Using VASP with G0W0@HSE06, we computed the band gaps for a set of 8 crystals that contain arsenic, listed in the table that follows. Structural relaxation was done in a separate step with r2SCAN, ahead of these calculations. The mean atomic mass in the table is not a calculated result but follows directly from each formula.

| crystal | structure | band gap (eV) | mean atomic mass (u) |
|---|---|---|---|
| In3SbAsP | Cm | 0.488 | 95.4 |
| B3SbAsP | Cm | 1.407 | 43.3 |
| Al3As2N | I-4m2 | 1.345 | 40.8 |
| Al3SbAsP | Cm | 1.749 | 51.4 |
| B6AsP5 | Cm | 2.047 | 24.6 |
| Ga3SbAsP | Cm | 1.530 | 72.8 |
| AlGa2As2P | Imm2 | 2.279 | 57.9 |
| Al3As2P | I-4m2 | 2.403 | 43.6 |

Sorting by band gap leaves the mean atomic mass without a clear pattern. No steady group trend appears in B3SbAsP 1.407 eV, Al3SbAsP 1.749 eV, Ga3SbAsP 1.530 eV, In3SbAsP 0.488 eV. The band gap goes up at some steps and down at others.